## Computed lattice parameter a, density and formation energy of crystals with the rock-salt structure

For 7 crystals with the rock-salt structure, the table gives the lattice parameter a, density and formation energy as calculated with PET-OMat-S+D3(BJ). The calculations were run in UPET. I added the mean atomic mass for comparison. It comes from the formula, not from the calculations.

| crystal | a (Å) | density (g/cm³) | mean atomic mass (u) | formation energy (eV/atom) |
|---|---|---|---|---|
| AlN | 4.027 | 4.17 | 20 | −1.45 |
| NaCl | 5.578 | 2.24 | 29 | −2.08 |
| NaBr | 5.894 | 3.34 | 51 | −1.83 |
| KBr | 6.570 | 2.79 | 60 | −2.01 |
| NaI | 6.366 | 3.86 | 75 | −1.54 |
| RbBr | 6.890 | 3.36 | 83 | −2.00 |
| CsBr | 7.275 | 3.67 | 106 | −2.03 |

As a rule, a higher density goes with a higher formation energy in this table, with some exceptions. CsBr and NaBr go against this. The density of CsBr is higher (3.67 g/cm³ against 3.34 g/cm³), but its formation energy is lower than that of NaBr (−2.03 eV/atom against −1.83 eV/atom). No uniform trend of the density accompanies the steps down the group in NaBr 3.34 g/cm³, KBr 2.79 g/cm³, RbBr 3.36 g/cm³, CsBr 3.67 g/cm³.